The following table holds the density and volume per atom of 10 crystals of space group C2/m. The values come from calculations in UPET 0.3.1 with PET-MAD-S 1.6. The mean atomic mass follows from the chemical formula and is not a result of the calculations.

```
crystal   density (g/cm³)  volume per atom (Å³)  mean atomic mass (u)
Na6ZnGa2            2.417                26.171                    38
NaAg4Br5            5.753                24.650                    85
InCdS2Br            5.083                24.256                    74
GaInS3              4.265                21.857                    56
Ga2AsN              5.647                16.788                    57
Pd2Rh              12.058                14.494                   105
YGaO3               5.081                13.505                    41
HfSiO4              6.241                11.998                    45
TiTa2VC4           10.230                10.323                    64
Ir2B3              13.681                10.120                    83
```

The density and the volume per atom tend to move in opposite directions: where the density is higher, the volume per atom is mostly smaller. NaAg4Br5 and YGaO3 depart from this tendency. The density of NaAg4Br5 is higher (5.753 g/cm³ against 5.081 g/cm³), but its volume per atom is larger (24.650 Å³ against 13.505 Å³). The comparison of NaAg4Br5 and YGaO3 is decided by atomic mass. The atoms of NaAg4Br5 average 85 u, those of YGaO3 41 u. Divided by the volume per atom, this still gives NaAg4Br5 the higher density, although its volume per atom is larger. Likewise, Pd2Rh has a higher density than HfSiO4 (12.058 g/cm³ against 6.241 g/cm³) and still shows a larger volume per atom (14.494 Å³ against 11.998 Å³). Pd2Rh is denser than HfSiO4 because its atoms are heavier on average (105 u against 45 u). Its larger volume per atom does not offset this. Na6ZnGa2 shows the largest volume per atom in the table, 26.171 Å³. The smallest volume per atom, 10.120 Å³, belongs to Ir2B3. InCdS2Br and YGaO3 have nearly the same density (5.083 g/cm³ and 5.081 g/cm³) but clearly different volumes per atom (24.256 Å³ and 13.505 Å³).